Each row of the table is one of 8 oxygen vacancies in crystals that contain oxygen. The columns hold maximum gap near the Fermi level and maximum shift of a host atom. These were obtained from calculations with r2SCAN+rVV10 in the unnamed code.

```
crystal     crystal structure                                      defect  max. gap near the Fermi level (eV)  max. shift of a host atom (Å)
ZrTi3O8                  P2/m   O vacancy (site 2 of 4), cell of 47 atoms                                2.41                            0.3
TiO2                    Fd-3m                 O vacancy, cell of 23 atoms                                2.77                            0.2
CrO3                     Ama2   O vacancy (site 1 of 3), cell of 31 atoms                                1.09                            1.3
LiGaMo2O8                 P-1   O vacancy (site 4 of 8), cell of 23 atoms                                1.94                            0.6
SrTiO3       cubic perovskite                 O vacancy, cell of 39 atoms                                2.41                            0.1
HfTiPb2O6                P4mm  O vacancy (next to 1 Hf), cell of 29 atoms                                1.27                            0.5
Mg14Ge5O24               Pbam   O vacancy (site 3 of 9), cell of 85 atoms                                3.10                            0.2
ZrO2                 P4_2/nmc                 O vacancy, cell of 23 atoms                                3.00                            0.1
```

Of all crystals in the table, the O vacancy in Mg14Ge5O24 has the largest maximum gap near the Fermi level, with 3.10 eV. The O vacancy in CrO3 has the smallest, with 1.09 eV. The maximum gap near the Fermi level and the maximum shift of a host atom mostly move in opposite directions. Where the maximum gap near the Fermi level is larger, the maximum shift of a host atom is usually smaller. The tendency does not hold for every pair. For the O vacancy in Mg14Ge5O24, the maximum gap near the Fermi level is larger than for the O vacancy in SrTiO3 (3.10 eV and 2.41 eV), but the maximum shift of a host atom is larger (0.2 Å and 0.1 Å).